Below are formation energy, mean nearest-neighbour distance and density of 6 crystals of two elements. None of the values is measured. They were computed in SIESTA with vdW-DF-cx. The formula determines the mean atomic mass. No calculation was involved.

| crystal | structure | formation energy (eV/atom) | mean nearest-neighbour distance (Å) | mean atomic mass (u) | density (g/cm³) |
|---|---|---|---|---|---|
| Hf3Zn | Pmm2 | -0.019 | 2.9760 | 150.2 | 12.643 |
| FeRu | CsCl type | 0.191 | 2.5376 | 78.5 | 10.358 |
| CoSi | P2_13 | -0.678 | 2.3171 | 43.5 | 6.696 |
| NiCl2 | fluorite | -0.314 | 2.6058 | 43.2 | 3.950 |
| BaS | P6_3/mmc | -2.229 | 3.0819 | 84.7 | 3.594 |
| Nb2S5 | I4/mmm | -0.582 | 2.3224 | 49.4 | 2.430 |

The trend is positive. A higher formation energy usually comes with a higher density. FeRu and Hf3Zn form an exception. FeRu has a higher formation energy (0.191 eV/atom against -0.019 eV/atom). Its density is lower all the same (10.358 g/cm³ against 12.643 g/cm³). For formation energy, FeRu leads with 0.191 eV/atom. BaS comes last with -2.229 eV/atom.